Exercise: change in volume per atom, maximum gap near the Fermi level and distance to the site's neighbours for a set of point defects in crystals that contain aluminium

In the table, 9 point defects in crystals that contain aluminium appear with their change in volume per atom, maximum gap near the Fermi level and distance to the site's neighbours. Each value was calculated with PBEsol in VASP 6.6.1.

```
crystal    crystal structure                                                                defect  change in volume (%)  max. gap near the Fermi level (eV)  mean distance to neighbours (Å)
AlN                rock salt                                                              12.5% Er                 9.556                                 1.8                            2.197
Ba2TaAlO6             P4/mmm                                            Zn-doped, cell of 40 atoms                 2.034                                 0.9                            2.163
Ga3AlN4                 P3m1                                            Se-doped, cell of 32 atoms                 5.496                                 1.3                            2.333
InAlSb2                P-4m2                    6.25% Sn, −2.25% biaxial strain in the (001) plane                 0.493                                 0.4                            2.692
AlGa2P3                 P3m1                                                              12.5% Si                -0.767                                 1.2                            2.288
AlCuO2                  R-3m  Mg-doped, +0.8% biaxial strain in the (0001) plane, cell of 28 atoms                -0.131                                 2.1                            2.030
AlIn2Sb3                  Cm                                                              8.33% Ti                -0.691                                 0.3                            2.712
AlP                 wurtzite                                            Sn-doped, cell of 36 atoms                 1.161                                 1.4                            2.539
AlInAs2                  R3m                                                              12.5% Cd                -0.435                                 0.3                            2.592
```

Crystals with a larger distance to the site's neighbours mostly had a smaller maximum gap near the Fermi level, though the tendency was not strict. This did not hold for Sn-doped AlP and Zn-doped Ba2TaAlO6. Although the distance to the site's neighbours was larger for Sn-doped AlP (2.539 Å) than for Zn-doped Ba2TaAlO6 (2.163 Å), the maximum gap near the Fermi level of Sn-doped AlP (1.4 eV) was larger than that of Zn-doped Ba2TaAlO6 (0.9 eV). At one end of the range stood AlIn2Sb3 with 8.33% Ti, with a distance to the site's neighbours of 2.712 Å, the largest distance to the site's neighbours in the table. At the other end stood Mg-doped AlCuO2, with 2.030 Å.